# Crystals of space group R3m: basal-plane product of resistivity and mean free path, lattice parameter a and basal-plane Drude plasma energy

Calculated basal-plane product of resistivity and mean free path, lattice parameter a and basal-plane Drude plasma energy (method PBE+D3(BJ), code GPAW 26.7.0) are tabulated for 6 crystals of space group R3m.

| crystal | basal-plane product of resistivity and mean free path (×10⁻¹⁶ Ω m²) | a (Å) | basal-plane Drude plasma energy (eV) |
|---|---|---|---|
| NbS2 | 10.42 | 3.2994 | 3.649 |
| TaS2 | 10.94 | 3.3007 | 3.691 |
| NbSe2 | 11.63 | 3.4162 | 3.457 |
| TaSe2 | 11.74 | 3.4221 | 3.482 |
| NbTe2 | 13.42 | 3.6130 | 3.243 |
| TaTe2 | 13.44 | 3.6284 | 3.241 |

Where the basal-plane Drude plasma energy is higher, the lattice parameter a is usually smaller. Compare TaS2 and NbS2: basal-plane Drude plasma energy 3.691 eV and 3.649 eV, lattice parameter a 3.3007 Å and 3.2994 Å. Despite the higher basal-plane Drude plasma energy, TaS2 has the larger lattice parameter a. Of all entries, the basal-plane Drude plasma energy is highest for TaS2, at 3.691 eV, and lowest for TaTe2, at 3.241 eV. Replacing one element by the next one down its group lowers the basal-plane Drude plasma energy each time: TaS2 3.691 eV, TaSe2 3.482 eV, TaTe2 3.241 eV.